**Outward shift of the neighbours and maximum shift of a host atom of point defects in crystals that contain indium**

What we had here were 14 point defects in crystals that contain indium, and for each of them we calculated the outward shift of the neighbours and maximum shift of a host atom with MACE-MPA-0, using MACE.

| crystal | crystal structure | defect | mean outward shift of neighbours (Å) | max. shift of a host atom (Å) |
|---|---|---|---|---|
| Sc3InO | Pm-3m | In vacancy, cell of 34 atoms | 0.02 | 0.0 |
| YScIn2N4 | Pmm2 | N vacancy (site 1 of 4), cell of 31 atoms | 0.01 | 0.0 |
| InGaZnO4 | R3m | Zn-on-In antisite, cell of 28 atoms | -0.01 | 0.0 |
| InTe | rock salt | In-on-Te antisite, cell of 32 atoms | -0.05 | 0.1 |
| In2Ag4SnSb | Pmm2 | Sb-on-Sn antisite, cell of 32 atoms | -0.01 | 0.1 |
| In2Pt | antifluorite | Pt-on-In antisite, cell of 24 atoms | 0.01 | 0.1 |
| Y3Sc2InN6 | Pm | Y vacancy (site 3 of 3), cell of 23 atoms | 0.12 | 0.1 |
| AlGaIn2As4 | P3m1 | In-on-Ga antisite, cell of 32 atoms | 0.11 | 0.2 |
| Ga4InN5 | R3m | In-on-Ga antisite (site 3 of 4), cell of 30 atoms | 0.16 | 0.2 |
| Ga3InN4 | Pm | N vacancy (site 4 of 4), cell of 31 atoms | -0.13 | 0.3 |
| Ga5In3Sb8 | Pm | Ga vacancy (site 3 of 5), cell of 31 atoms | -0.25 | 0.3 |
| Al2In2AsP3 | Cm | As vacancy, +0.5% biaxial strain in the (001) plane, cell of 31 atoms | -0.32 | 0.7 |
| In2BSbAs2 | Imm2 | B-on-Sb antisite, cell of 30 atoms | -0.51 | 0.7 |
| Ga2InBiP2 | P3m1 | Bi-on-Ga antisite (next to 3 Bi and 1 P), cell of 24 atoms | 0.30 | 1.3 |

The Bi-on-Ga antisite in Ga2InBiP2 stood out with the largest outward shift of the neighbours of the set, 0.30 Å, and the B-on-Sb antisite in In2BSbAs2 with the smallest outward shift of the neighbours, -0.51 Å. The outward shifts of the neighbours and maximum shifts of a host atom in the table did not line up in any clear way. We grouped together the 3 crystals that contain antimony. Their outward shift of the neighbours averaged -0.26 Å, while the other crystals averaged 0.02 Å.